Table: elastic constant C33 and shear modulus, crystals that contain lanthanum

Calculated elastic constant C33 and shear modulus for 10 crystals that contain lanthanum (PBEsol, Quantum ESPRESSO). The mean atomic mass is not a calculated result but follows from the formula.

| crystal | C33 (GPa) | shear modulus (GPa) | mean atomic mass (u) |
|---|---|---|---|
| KLaHf2O6 (P4/mmm) | 386.3 | 97 | 63.1 |
| LaCo2Si2 (I4/mmm) | 157.4 | 83 | 62.6 |
| NaLi2LaSb2 (P-3m1) | 69.9 | 33 | 69.9 |
| LaYBe3As4 (P-6m2) | 105.2 | 31 | 61.6 |
| LaCuO2 (R-3m) | 205.6 | 27 | 58.6 |
| La2S3 (P-3m1) | 56.7 | 22 | 74.8 |
| LaCl3 (P6_3/m) | 73.0 | 19 | 61.3 |
| La2Br3Cl3 (P-6) | 66.0 | 18 | 78.0 |
| La2Se3 (P-3m1) | 46.1 | 16 | 102.9 |
| La2I3Br3 (P-6) | 50.8 | 15 | 112.3 |

KLaHf2O6 has the highest elastic constant C33, at 386.3 GPa. La2Se3 has the lowest, at 46.1 GPa. In crystals whose elastic constant C33 is higher, the shear modulus is mostly higher. Against the trend, LaCuO2 has a shear modulus of 27 GPa, lower than the 33 GPa of NaLi2LaSb2, even though its elastic constant C33 of 205.6 GPa is higher than the 69.9 GPa of NaLi2LaSb2.